We report the elastic constant C33, formation energy and bulk modulus of 10 crystals of four elements. All values were obtained from PET-OMat-S+D3(BJ) calculations performed with UPET 0.3.1.

| crystal | C33 (GPa) | formation energy (eV/atom) | bulk modulus (GPa) |
|---|---|---|---|
| AlGa3In2N6 (P31m) | 308.9 | −0.549 | 159 |
| YAlGa2N4 (I-4) | 182.4 | −0.992 | 158 |
| AlGa4As3P2 (R3m) | 147.7 | −0.352 | 73 |
| GaInBiAs (R3m) | 91.6 | −0.042 | 46 |
| LiYNCl (R3m) | 83.6 | −1.788 | 59 |
| BaCa2AsP (P4mm) | 43.1 | −1.002 | 28 |
| ZrSn2Se2S4 (P3m1) | 39.1 | −0.832 | 40 |
| In8Te2Se3S3 (P3m1) | 38.6 | −0.454 | 29 |
| TiSnSe2S2 (P3m1) | 38.0 | −0.814 | 37 |
| GaTlSeS (P-6m2) | 36.6 | −0.353 | 29 |

Among the crystals considered, AlGa3In2N6 has the highest bulk modulus (159 GPa), while BaCa2AsP has the lowest (28 GPa). A higher elastic constant C33 is, for the most part, accompanied by a higher bulk modulus. A counterexample is given by BaCa2AsP and TiSnSe2S2. With an elastic constant C33 of 43.1 GPa, BaCa2AsP exceeds TiSnSe2S2 (38.0 GPa) in this respect, but its bulk modulus, 28 GPa, is lower than the 37 GPa found for TiSnSe2S2. The mean bulk modulus is 130 GPa for the 3 crystals that contain aluminium and 38 GPa for all others.